**Gap between filled and empty levels and change in volume per atom, tungsten-doped crystals**

Entries: 10 tungsten-doped crystals. For each, gap between filled and empty levels and change in volume per atom as calculated with r2SCAN (unnamed code).

| crystal | crystal structure | defect | gap between filled and empty levels (eV) | change in volume (%) |
|---|---|---|---|---|
| BiVO4 | I4_1/amd | W-doped, cell of 36 atoms | 0.00 | 2.3 |
| GaCuSe2 | I-42d | W-doped, cell of 40 atoms | 0.00 | 2.0 |
| Si2N2O | Cmc2_1 | W-doped, cell of 60 atoms | 1.71 | 1.6 |
| ZnS | P6_3mc | W-doped, cell of 32 atoms | 0.33 | 0.5 |
| TaAlO4 | Pbcn | W-doped, cell of 48 atoms | 0.37 | -0.2 |
| PbSb2O6 | P-31m | W-doped, cell of 54 atoms | 0.48 | -0.2 |
| CdSe | wurtzite | W-doped, cell of 36 atoms | 0.00 | -0.5 |
| Ca2NbBiO6 | Amm2 | W-doped, cell of 40 atoms | 1.12 | -0.9 |
| CdSiP2 | I-42d | W-doped, cell of 32 atoms | 0.41 | -1.2 |
| KNbO3 | Amm2 | W-doped, cell of 30 atoms | 0.00 | -2.7 |

The table gives no clear link between gap between filled and empty levels and change in volume per atom. W-doped BiVO4 has the largest change in volume per atom in the table, 2.3 %. W-doped KNbO3 has the smallest, -2.7 %.